The table lists 8 crystals of space group P4/mmm that contain oxygen with their minimum optical phonon frequency, maximum zone-centre phonon frequency without LO shift and density, calculated with PBEsol in SIESTA.

```json
[
  {"crystal": "Li6BrClO2", "min. optical phonon at Γ (cm⁻¹)": 115.99, "max. phonon at Γ, no LO shift (cm⁻¹)": 596.78, "density (g/cm³)": 2.62},
  {"crystal": "NaAgO", "min. optical phonon at Γ (cm⁻¹)": 65.32, "max. phonon at Γ, no LO shift (cm⁻¹)": 592.33, "density (g/cm³)": 5.29},
  {"crystal": "KCu4O3", "min. optical phonon at Γ (cm⁻¹)": -76.56, "max. phonon at Γ, no LO shift (cm⁻¹)": 442.37, "density (g/cm³)": 5.35},
  {"crystal": "Ba2TiNbO6", "min. optical phonon at Γ (cm⁻¹)": 103.81, "max. phonon at Γ, no LO shift (cm⁻¹)": 595.54, "density (g/cm³)": 6.49},
  {"crystal": "TaAlGe2O6", "min. optical phonon at Γ (cm⁻¹)": -220.32, "max. phonon at Γ, no LO shift (cm⁻¹)": 806.73, "density (g/cm³)": 6.52},
  {"crystal": "TaAlSn2O6", "min. optical phonon at Γ (cm⁻¹)": -100.56, "max. phonon at Γ, no LO shift (cm⁻¹)": 748.70, "density (g/cm³)": 7.49},
  {"crystal": "ZnCdO2", "min. optical phonon at Γ (cm⁻¹)": 20.21, "max. phonon at Γ, no LO shift (cm⁻¹)": 494.35, "density (g/cm³)": 7.56},
  {"crystal": "CaHf2PbO6", "min. optical phonon at Γ (cm⁻¹)": -136.36, "max. phonon at Γ, no LO shift (cm⁻¹)": 821.56, "density (g/cm³)": 8.52}
]
```

The highest minimum optical phonon frequency in the table is found for Li6BrClO2 (115.99 cm⁻¹), the lowest for TaAlGe2O6 (-220.32 cm⁻¹). Where the minimum optical phonon frequency is higher, the density is mostly lower. An exception is ZnCdO2: its minimum optical phonon frequency is higher than that of TaAlGe2O6 (20.21 cm⁻¹ against -220.32 cm⁻¹), yet its density is higher (7.56 g/cm³ against 6.52 g/cm³). Imaginary phonon frequencies are recorded in the table with a negative sign. Any such entry shows that the structure is not stable in this form. Calculations like these leave open whether all of the crystals can be made, and some of them exist only on paper.